**Table of effective hole mass and minimum direct gap for crystals of space group P3m1**

Below are the effective hole mass and minimum direct gap of 8 crystals of space group P3m1. The values come from PBE calculations done in PySCF 2.15.1, not from measurement. We did not relax the structures with the same method: that step was done with PBEsol. Keep in mind that a calculation like this cannot tell whether each of these crystals can be made, and some are known only on paper.

```
crystal   hole mass (mₑ)  minimum direct gap (eV)
YAlO3              1.290                    3.128
LaLuO3             1.135                    4.457
LuYO3              0.903                    4.442
Al3SbAsP           0.252                    0.660
YZnAgP2            0.173                    0.779
LuZnAgP2           0.167                    0.862
Ga2AsP             0.165                    0.875
LiSbSe2            0.064                    0.350
```

The minimum direct gap and the effective hole mass broadly follow each other in this table: where one is larger, the other is mostly larger. Compare Ga2AsP and Al3SbAsP: Ga2AsP has a larger minimum direct gap, 0.875 eV against 0.660 eV, and still its effective hole mass of 0.165 mₑ is smaller than the 0.252 mₑ of Al3SbAsP.